For 9 crystals that contain tin, the mean nearest-neighbour distance and refractive index were calculated with r2SCAN using the unnamed plane-wave code, and the results are given below. It was not shown by calculations of this kind that all of these crystals can be made, and some exist only on paper.

| crystal | structure | mean nearest-neighbour distance (Å) | long-wavelength refractive index |
|---|---|---|---|
| Si3Ge2SnN8 | Pm | 1.777 | 2.14 |
| Mg2SiSnN4 | Pc | 1.902 | 2.18 |
| TiZn2SnO6 | R3 | 1.959 | 2.20 |
| SnO2 | C2/m | 1.988 | 1.94 |
| SnO2 | Pbca | 2.045 | 2.01 |
| ThSn2O6 | P-31m | 2.100 | 1.98 |
| BaZr2SnO6 | Pmm2 | 2.154 | 2.21 |
| Sr2SnO4 | Cmce | 2.155 | 1.91 |
| SnSeS | I2_12_12_1 | 2.460 | 2.37 |

The calculated refractive index was highest for SnSeS (2.37) and lowest for Sr2SnO4 (1.91). Comparing mean nearest-neighbour distance with refractive index for these crystals gave no clear tendency in either direction.